### Computed densities of states near the Fermi level of crystals that contain lead

For 16 crystals that contain lead, the table gives the densities of states near the Fermi level that GPAW 26.7.0 yields at the LDA level. Before these calculations, we relax the crystal structures with rev-vdW-DF2. The mean atomic mass does not come from the calculations but follows from the formula.

```
crystal      structure  DOS within 0.2 eV of the Fermi level (states/eV per atom)  mean atomic mass (u)
ZnPbBiBr         P-6m2                                                       0.29                 140.4
ZnPbBiCl         P-6m2                                                       0.27                 129.3
SnPbSbCl          Amm2                                                       0.34                 120.8
SiPbSb2            R3m                                                       0.30                 119.7
CdPbSe2             Cm                                                       0.11                 119.4
CdPbSbCl          P3m1                                                       0.36                 119.2
WPbTe2S2          P3m1                                                       0.58                 118.4
CdPbAsCl          P3m1                                                       0.24                 107.5
NiPb2N2         I4/mmm                                                       0.70                 100.2
CdPbPCl           P3m1                                                       0.24                  96.5
SiPbAs2            R3m                                                       0.15                  96.3
TiPbSe2S2         P3m1                                                       0.33                  79.5
Si3Sn2Pb2C3       P3m1                                                       0.33                  77.2
CdCu2PbS4         P4mm                                                       0.46                  71.9
Al2CuPbS5         P3m1                                                       0.47                  53.9
Si4Ge2PbC3        P3m1                                                       0.15                  50.1
```

We find no clear link between the mean atomic mass and the density of states near the Fermi level in this set. NiPb2N2 shows the highest density of states near the Fermi level in the table (0.70 states/eV per atom), while CdPbSe2 shows the lowest (0.11 states/eV per atom).

Despite a similar mean atomic mass, 119.4 u for CdPbSe2 and 119.2 u for CdPbSbCl, the two differ clearly in the density of states near the Fermi level: 0.11 states/eV per atom against 0.36 states/eV per atom. For the 4 crystals that contain sulfur, the mean density of states near the Fermi level is 0.46 states/eV per atom, while the remaining crystals average 0.29 states/eV per atom.